## Volume per atom and refractive index at 193 nm of crystals that contain lead from calculation

The volume per atom and refractive index at 193 nm in this table belong to 9 crystals that contain lead and result from calculations with PBEsol in GPAW. The column with the mean atomic mass follows from the formula and does not depend on the calculations.

```
crystal	volume per atom (Å³)	refractive index at 193 nm	mean atomic mass (u)
Ti2SnPbO6 (I4mm)	12.94	2.44	51.8
MgPbP2 (I-42d)	26.15	1.36	73.4
TaRuPb2O6 (P4/mmm)	12.73	2.29	79.2
PbO2 (rutile)	14.08	2.09	79.7
Ba3PbO4 (Amm2)	20.29	1.90	85.4
GePbP2 (I-42d)	22.98	0.94	85.4
ZnPbSe2 (P4/mmm)	23.74	1.14	107.6
PbSe (rock salt)	28.31	1.07	143.1
HgPbSe (P4/nmm)	27.29	0.74	162.3
```

In general, a higher refractive index at 193 nm goes with a smaller volume per atom in this table. The tendency breaks for MgPbP2 and GePbP2. With 1.36 against 0.94, the refractive index at 193 nm of MgPbP2 is higher, yet its volume per atom (26.15 Å³) is larger than that of GePbP2 (22.98 Å³).

Ti2SnPbO6 has the highest refractive index at 193 nm in the table, 2.44, and HgPbSe has the lowest, 0.74. If you average the refractive index at 193 nm over the 4 crystals that contain oxygen, you get 2.18. For the remaining crystals you get 1.05.